All entries in the table come from PET-OMat-S calculations in UPET 0.3.1 and give the maximum shift of a host atom, outward shift of the neighbours and defect formation energy of 13 point defects in crystals that contain titanium.

| crystal | crystal structure | defect | max. shift of a host atom (Å) | mean outward shift of neighbours (Å) | defect formation energy (eV) |
|---|---|---|---|---|---|
| Ti | hcp | Ti vacancy, cell of 35 atoms | 0.07 | 0.0 | 2.084 |
| Ti5Ge3N | P6_3/mcm | Ti vacancy (8-fold site), cell of 35 atoms | 0.09 | −0.1 | 1.949 |
| Ti2NbAl9 | C2/m | Nb-on-Ti antisite, cell of 36 atoms | 0.02 | 0.0 | −0.088 |
| TiAl6W | C2/m | Ti-on-Al antisite (next to 8 Al, 1 Ti and 3 W), cell of 24 atoms | 0.06 | 0.0 | 0.535 |
| Ti3Sn | Cu3Au type | Ti-on-Sn antisite, cell of 32 atoms | 0.07 | −0.1 | 1.441 |
| TiNb2MoN4 | P3m1 | Nb-on-Mo antisite, cell of 32 atoms | 0.03 | 0.0 | −1.427 |
| TiNbC | P3m1 | C vacancy, cell of 26 atoms | 0.11 | 0.1 | 2.311 |
| Ti3WC2 | Ima2 | Ti-on-W antisite, cell of 24 atoms | 0.04 | 0.0 | −0.648 |
| TiNbAlC | P-6m2 | Ti vacancy, cell of 31 atoms | 0.08 | 0.1 | 4.789 |
| TiAlC2 | R-3m | Ti-on-Al antisite, cell of 28 atoms | 0.02 | 0.0 | −2.822 |
| Ti2Ta3C5 | C2/m | Ta vacancy (site 1 of 2), cell of 29 atoms | 0.07 | 0.0 | 5.343 |
| HfTiN2 | P4/mmm | N vacancy (next to 2 Hf and 4 Ti), cell of 31 atoms | 0.12 | 0.1 | 2.938 |
| HfTi3CN3 | R3m | N vacancy (site 3 of 3), +4.5% biaxial strain in the (0001) plane, cell of 31 atoms | 0.09 | 0.1 | 3.256 |

- The highest defect formation energy in the table belongs to the Ta vacancy in Ti2Ta3C5 (5.343 eV), the lowest defect formation energy to the Ti-on-Al antisite in TiAlC2 (−2.822 eV).
- Crystals with a larger maximum shift of a host atom tend to have a higher defect formation energy as well.
- The trend does not hold for the C vacancy in TiNbC and the Ta vacancy in Ti2Ta3C5, among others: the C vacancy in TiNbC has the larger maximum shift of a host atom of the two (0.11 Å against 0.07 Å) but a lower defect formation energy (2.311 eV against 5.343 eV).
- The same kind of exception is seen for the N vacancy in HfTiN2 relative to the Ti vacancy in TiNbAlC. The maximum shift of a host atom of the N vacancy in HfTiN2 is larger at 0.12 Å versus 0.08 Å, yet its defect formation energy of 2.938 eV is lower than the 4.789 eV found for the Ti vacancy in TiNbAlC.

Each defect is neutral, and its energy assumes that atoms are exchanged with the pure elements.